Crystals that contain antimony: bulk modulus and Poisson's ratio

PET-OMAD-S calculations in UPET gave the bulk modulus and Poisson's ratio listed here for 9 crystals that contain antimony.

| crystal | structure | bulk modulus (GPa) | Poisson's ratio |
|---|---|---|---|
| AlInSbN | P3m1 | 67.54 | 0.3943 |
| Zn3Sb | Cu3Au type | 84.74 | 0.4813 |
| Al3Ga2Sb4As | Imm2 | 52.55 | 0.2686 |
| AlGaSbP | Pmm2 | 63.24 | 0.2729 |
| TaNbSb4 | P2/c | 104.73 | 0.2314 |
| Al3Ga6In2SbP12 | C2 | 71.51 | 0.3337 |
| InSb | C2/m | 48.56 | 0.3982 |
| Zn2Sn2Sb3P | C2 | 49.95 | 0.3017 |
| AlGaSbP | I-4m2 | 63.02 | 0.2750 |

In this table, Poisson's ratio and bulk modulus show no clear relation.